The table covers 12 crystals of space group Pm. Its columns give the formation energy, mean nearest-neighbour distance and density, as calculated with PBEsol in GPAW. The mean atomic mass comes from the formula alone, not from the calculations.

| crystal | formation energy (eV/atom) | mean nearest-neighbour distance (Å) | mean atomic mass (u) | density (g/cm³) |
|---|---|---|---|---|
| Pt4SiGe3 | −0.563 | 2.47 | 128 | 13.4 |
| Ni2PdPtSi2Ge2 | −0.514 | 2.35 | 78 | 9.2 |
| ScTaAlAs | −0.488 | 2.60 | 82 | 7.9 |
| Pd2Pt2SiGe3 | −0.548 | 2.46 | 106 | 11.2 |
| HfTa3Si2Ge2 | −0.422 | 2.55 | 115 | 11.9 |
| FeNiBP | −0.170 | 2.05 | 39 | 6.8 |
| NiPdPt2Si4 | −0.644 | 2.37 | 83 | 9.8 |
| Al2GaIn3As6 | −0.276 | 2.50 | 76 | 5.0 |
| CoPd2PtSi4 | −0.647 | 2.36 | 72 | 8.7 |
| Si2Ge9C5 | 0.617 | 1.97 | 48 | 4.9 |
| Sn6Te2Se3S | −0.383 | 2.92 | 103 | 6.3 |
| Pd4PtRuSi3 | −0.621 | 2.41 | 90 | 10.6 |

Of the crystals in the table, Sn6Te2Se3S has the largest mean nearest-neighbour distance, at 2.92 Å. Si2Ge9C5 has the smallest, at 1.97 Å. Most crystals with a higher mean atomic mass also show a larger mean nearest-neighbour distance. Pd2Pt2SiGe3 goes against this tendency when set beside ScTaAlAs. Its mean atomic mass is higher (106 u against 82 u). Its mean nearest-neighbour distance is smaller (2.46 Å against 2.60 Å).

These calculations do not tell whether each crystal can be made. Some are known only on paper.